Computed Poisson's ratio and mean nearest-neighbour distance for crystals of four elements

For 13 crystals of four elements, we calculated the Poisson's ratio and mean nearest-neighbour distance with SevenNet-l3i5 in SevenNet 0.13.0, and the results are collected in the table below.

| crystal | structure | Poisson's ratio | mean nearest-neighbour distance (Å) |
|---|---|---|---|
| SiGeP2O | Cc | 0.17 | 1.9289 |
| LuScAl2O6 | P3m1 | 0.26 | 1.9110 |
| Ti3Al2Mo3C4 | P3m1 | 0.32 | 2.2165 |
| Hf2TiVO8 | P-1 | 0.32 | 1.9824 |
| Ba2SrTi3O9 | Cm | 0.33 | 2.0570 |
| HfMoCN | P3m1 | 0.33 | 2.2256 |
| MgZnCdTe3 | P3m1 | 0.33 | 2.7639 |
| Mg2ZnCdO4 | P4mm | 0.34 | 2.1078 |
| NbSi2Ge4Pb | Pm | 0.36 | 2.5201 |
| Cd3TeSeS | Cm | 0.36 | 2.6553 |
| NiCuAg2Sn4 | C2/m | 0.38 | 2.6519 |
| CoNiMoSi6 | I4mm | 0.39 | 2.3552 |
| TaNb2Ru2W | P4mm | 0.43 | 2.7458 |

The Poisson's ratio ranges from 0.17 for SiGeP2O to 0.43 for TaNb2Ru2W. There is a clear tendency for the Poisson's ratio to be higher in crystals whose mean nearest-neighbour distance is larger. Exceptions do occur. MgZnCdTe3 has a larger mean nearest-neighbour distance than CoNiMoSi6 (2.7639 Å against 2.3552 Å), yet its Poisson's ratio is lower (0.33 against 0.39). For the 5 entries that contain oxygen, the mean Poisson's ratio is 0.28, against 0.36 for the others.